**Crystals that contain phosphorus: density, estimated Vickers hardness, Poisson's ratio and mean nearest-neighbour distance**

Calculated with PBEsol in SIESTA, the density, estimated Vickers hardness, Poisson's ratio and mean nearest-neighbour distance of 11 crystals that contain phosphorus are collected in the table below.

| crystal | density (g/cm³) | estimated Vickers hardness (GPa) | Poisson's ratio | mean nearest-neighbour distance (Å) |
|---|---|---|---|---|
| BP (R-3m) | 2.93 | 23.32 | 0.14 | 1.88 |
| GaBP2 (P-4m2) | 3.76 | 12.56 | 0.21 | 2.11 |
| GaP (R-3m) | 4.05 | 7.56 | 0.23 | 2.30 |
| GaP (zinc blende) | 4.07 | 8.02 | 0.24 | 2.37 |
| AlGaSbP (Pmm2) | 4.19 | 5.54 | 0.26 | 2.48 |
| Al3As2P (I-4m2) | 3.25 | 6.24 | 0.27 | 2.43 |
| AlP (R-3m) | 2.27 | 6.23 | 0.27 | 2.31 |
| InP (R-3m) | 4.66 | 4.74 | 0.28 | 2.40 |
| AlIn3P4 (P-43m) | 4.21 | 5.24 | 0.29 | 2.46 |
| In4Sb3P (P-43m) | 5.47 | 3.38 | 0.30 | 2.69 |
| In3As2P (I-4m2) | 5.24 | 4.21 | 0.30 | 2.61 |

Of all entries, BP shows the highest estimated Vickers hardness and In4Sb3P the lowest, with 23.32 GPa and 3.38 GPa respectively. Crystals with a higher Poisson's ratio mostly have a lower estimated Vickers hardness.

Compare Al3As2P and AlGaSbP. Although the Poisson's ratio of Al3As2P is higher (0.27 against 0.26), its estimated Vickers hardness (6.24 GPa) is higher than the 5.54 GPa of AlGaSbP. For BP 23.32 GPa, AlP 6.23 GPa, GaP (R-3m) 7.56 GPa, InP 4.74 GPa, which differ only in one element taken further down its group, the estimated Vickers hardness shows no steady trend. Averaged over the 4 crystals that contain indium, the estimated Vickers hardness comes to 4.39 GPa. For the others the mean is 9.92 GPa.